### Point defects in crystals that contain gallium, with computed maximum gap near the Fermi level and distance to the site's neighbours

For 12 point defects in crystals that contain gallium, the maximum gap near the Fermi level and distance to the site's neighbours were calculated with PBE, using GPAW 26.7.0, and the results are collected in the following table.

```json
[
  {"crystal": "GaAlP2", "crystal structure": "Pmn2_1", "defect": "25% Cd, +1.5% biaxial strain in the (001) plane", "max. gap near the Fermi level (eV)": 1.4, "mean distance to neighbours (Å)": 2.536},
  {"crystal": "ZnGa2Te4", "crystal structure": "I-4", "defect": "Si-doped, cell of 35 atoms", "max. gap near the Fermi level (eV)": 0.9, "mean distance to neighbours (Å)": 2.628},
  {"crystal": "AlGaS3", "crystal structure": "C2/m", "defect": "25% Ge", "max. gap near the Fermi level (eV)": 0.9, "mean distance to neighbours (Å)": 2.398},
  {"crystal": "Ga2CS", "crystal structure": "P3m1", "defect": "Zn-doped, +2% biaxial strain in the (0001) plane, cell of 36 atoms", "max. gap near the Fermi level (eV)": 0.8, "mean distance to neighbours (Å)": 2.140},
  {"crystal": "GaAlAs2", "crystal structure": "P-4m2", "defect": "Ge-doped, cell of 32 atoms", "max. gap near the Fermi level (eV)": 0.7, "mean distance to neighbours (Å)": 2.467},
  {"crystal": "Al2GaAs3", "crystal structure": "P3m1", "defect": "Si-doped, cell of 48 atoms", "max. gap near the Fermi level (eV)": 0.6, "mean distance to neighbours (Å)": 2.437},
  {"crystal": "GaInP2", "crystal structure": "P3m1", "defect": "Cd-doped, cell of 36 atoms", "max. gap near the Fermi level (eV)": 0.6, "mean distance to neighbours (Å)": 2.566},
  {"crystal": "ZnGa2Se4", "crystal structure": "I-4", "defect": "25% Ge, +3% biaxial strain in the (001) plane", "max. gap near the Fermi level (eV)": 0.6, "mean distance to neighbours (Å)": 2.573},
  {"crystal": "CaGaGeH", "crystal structure": "P3m1", "defect": "Zn-doped, cell of 36 atoms", "max. gap near the Fermi level (eV)": 0.5, "mean distance to neighbours (Å)": 1.751},
  {"crystal": "LiGaS2", "crystal structure": "R3m", "defect": "Hg-doped, cell of 28 atoms", "max. gap near the Fermi level (eV)": 0.4, "mean distance to neighbours (Å)": 2.588},
  {"crystal": "Ga3AlAs4", "crystal structure": "Amm2", "defect": "6.25% Si", "max. gap near the Fermi level (eV)": 0.4, "mean distance to neighbours (Å)": 2.430},
  {"crystal": "RbGa3", "crystal structure": "I-4m2", "defect": "Sn-doped, cell of 24 atoms", "max. gap near the Fermi level (eV)": 0.2, "mean distance to neighbours (Å)": 2.732}
]
```

The distance to the site's neighbours ranges from 1.751 Å for Zn-doped CaGaGeH to 2.732 Å for Sn-doped RbGa3. The distance to the site's neighbours and the maximum gap near the Fermi level appear to vary independently of each other in this set. If GaAlP2 with 25% Cd is compared with Cd-doped GaInP2, the values of distance to the site's neighbours, 2.536 Å and 2.566 Å, are seen to be close, while those of maximum gap near the Fermi level, 1.4 eV and 0.6 eV, are not.